**Computed band gaps for crystals that contain sulfur**

This table collects GLLB-SC results for the band gaps of 9 crystals that contain sulfur. I performed the calculations with GPAW 26.7.0. For the crystal structures, I relied on a prior relaxation performed with r2SCAN. The column of mean atomic masses reflects only the composition given by each formula, not the calculations.

| crystal | structure | band gap (eV) | mean atomic mass (u) |
|---|---|---|---|
| MgCdS2 | R-3m | 2.852 | 50.21 |
| Cd4Te3S | P-43m | 1.277 | 108.06 |
| Zn4TeSe2S | Cm | 1.633 | 72.39 |
| Cd4TeSeS2 | Amm2 | 1.039 | 90.04 |
| Sr2SeS | P4/mmm | 4.675 | 71.57 |
| InTlS2 | I4/mcm | 2.059 | 95.83 |
| CdZnS2 | R3m | 2.577 | 60.48 |
| In2CdS4 | I-4 | 2.971 | 67.18 |
| ZnAlInTe2S2 | C2 | 1.844 | 75.21 |

Of all entries, Sr2SeS has the largest band gap (4.675 eV) and Cd4TeSeS2 the smallest (1.039 eV). In general, the band gap is smaller where the mean atomic mass is higher, although the trend is not strict. An exception is found for Sr2SeS and MgCdS2: the mean atomic mass of Sr2SeS is higher (71.57 u against 50.21 u), yet its band gap is larger (4.675 eV against 2.852 eV). I find a mean band gap of 1.448 eV for the 4 crystals that contain tellurium, and of 3.027 eV for all others.